# The density of states near the Fermi level and substitution energy of point defects in crystals that contain gold

The following table gives calculated density of states near the Fermi level and substitution energy for 16 point defects in crystals that contain gold. The calculations used PBEsol as implemented in VASP.

```
crystal	crystal structure	defect	DOS within 0.4 eV of the Fermi level (states/eV per atom)	substitution energy (eV)
Nb3Au	Pm-3n	Ni-doped, cell of 32 atoms	1.15	0.317
MgAuPd6	P4/mmm	Fe-doped, cell of 32 atoms	0.87	0.154
FeAu7	I4/mmm	V-doped, cell of 32 atoms	0.74	-0.308
AuSn4	C2/c	Sb-doped, cell of 30 atoms	0.42	0.201
AuPdSn8	C222	Bi-doped, cell of 30 atoms	0.40	0.232
AuSb2	Pa-3	Cu-doped, cell of 24 atoms	0.40	0.393
La2AuPt3Si4	C2	Al-doped, cell of 30 atoms	0.40	-0.154
MgAu2Sn2Pb	R3m	Cd-doped, cell of 24 atoms	0.39	-0.205
AuSn	Cmcm	Al-doped, −1.5% biaxial strain in the (11-20) plane, cell of 32 atoms	0.36	-0.139
CdAuSn2	P-3m1	In-doped, cell of 36 atoms	0.36	0.020
In2CuAu3	P4mm	Hg-doped, cell of 24 atoms	0.30	0.532
Au6GeSn	Pmm2	Sb-doped, cell of 32 atoms	0.30	0.457
AlGaAu	I-4m2	In-doped, +4.5% biaxial strain in the (001) plane, cell of 24 atoms	0.29	0.218
La2AgAuSb4	P-4m2	Cu-doped, cell of 32 atoms	0.29	0.169
Au5Sn	R32	Be-doped, cell of 24 atoms	0.28	0.368
Ag5Au	P-3m1	Cd-doped, cell of 24 atoms	0.26	-0.325
```

Across the table, the density of states near the Fermi level and the substitution energy vary without a recognizable connection.

All defects are treated as neutral. Their energies are given for exchange of atoms with the pure elements.